## Crystals that contain oxygen: Young's modulus, density, minimum optical phonon frequency and elastic constant C13

The data set covers 10 crystals that contain oxygen. For each crystal it gives Young's modulus, density, minimum optical phonon frequency and elastic constant C13, calculated with MACE-MPA-0+D3(BJ) using MACE 0.3.16.

```
crystal    structure  Young's modulus (GPa)  density (g/cm³)  min. optical phonon at Γ (cm⁻¹)  C13 (GPa)
GaBi3O6           R3                   49.0            8.951                            77.76         63
ZrGe2SnO6        R3m                  106.0            5.233                            71.76         65
LaAl2BiO6      P-3m1                   80.4            6.297                            70.09        144
AlGaCu2O4       R-3m                  173.0            5.641                            60.42         95
AlInCu2O4      P-3m1                  115.3            5.784                            44.00         96
MgSn3O4         P4mm                   48.6            5.218                            32.97         26
MgGeO3          R-3c                  159.3            4.367                            29.16         48
Li2TaVO6         R-3                  246.6            5.650                          -120.07        101
BaSrSO        P4/mmm                   80.6            4.597                          -162.45         20
Sc2CdSnO6      P-6m2                   78.9            5.197                          -223.40         91
```

Crystals with a higher minimum optical phonon frequency mostly have a higher density as well. ZrGe2SnO6 and AlInCu2O4 run against this tendency. The minimum optical phonon frequency of ZrGe2SnO6 is higher, at 71.76 cm⁻¹ against 44.00 cm⁻¹. Yet its density is lower, at 5.233 g/cm³ against 5.784 g/cm³. The density ranges from 4.367 g/cm³ for MgGeO3 to 8.951 g/cm³ for GaBi3O6.

A negative value in the phonon table stands for an imaginary frequency. An imaginary frequency means the structure is not stable in this form.